For this part of the report we calculated the distance to the site's neighbours and maximum gap near the Fermi level of 12 titanium-doped crystals using PBEsol in VASP, and the results are collected in the table.

| crystal | crystal structure | defect | mean distance to neighbours (Å) | max. gap near the Fermi level (eV) |
|---|---|---|---|---|
| HfSe2 | – | Ti-doped, sheet, cell of 36 atoms | 2.57 | 0.3 |
| BiSbTe3 | – | Ti-doped, sheet, cell of 20 atoms | 2.82 | 0.6 |
| ScInN2 | P4/mmm | Ti-doped, cell of 32 atoms | 2.20 | 0.6 |
| CdS | zinc blende | Ti-doped, cell of 32 atoms | 2.40 | 1.2 |
| SnSiO4 | P-42_1m | Ti-doped, cell of 24 atoms | 1.96 | 1.7 |
| ZrHfN2Cl2 | – | Ti-doped, sheet, cell of 24 atoms | 1.99 | 1.9 |
| KLiNb2O6 | C2 | Ti-doped, cell of 30 atoms | 1.95 | 2.5 |
| LiNbZnO4 | P4_122 | Ti-doped, cell of 28 atoms | 1.98 | 2.9 |
| ZrHfO4 | Pc | Ti-doped, cell of 24 atoms | 2.08 | 3.0 |
| LaYNb2O8 | C2 | Ti-doped, cell of 24 atoms | 1.87 | 3.4 |
| HfO2 | P4_2/nmc | Ti-doped, +0.5% biaxial strain in the (001) plane, cell of 24 atoms | 1.88 | 3.5 |
| Ba4Nb2O9 | P6_3/m | Ti-doped, cell of 30 atoms | 1.84 | 3.5 |

Most of the time, the crystals whose distance to the site's neighbours is larger are the ones whose maximum gap near the Fermi level is smaller. One case that goes against this is Ti-doped ZrHfO4 compared with Ti-doped SnSiO4. With a distance to the site's neighbours of 2.08 Å against 1.96 Å, Ti-doped ZrHfO4 has the larger distance to the site's neighbours, but its maximum gap near the Fermi level of 3.0 eV is larger than the 1.7 eV of Ti-doped SnSiO4.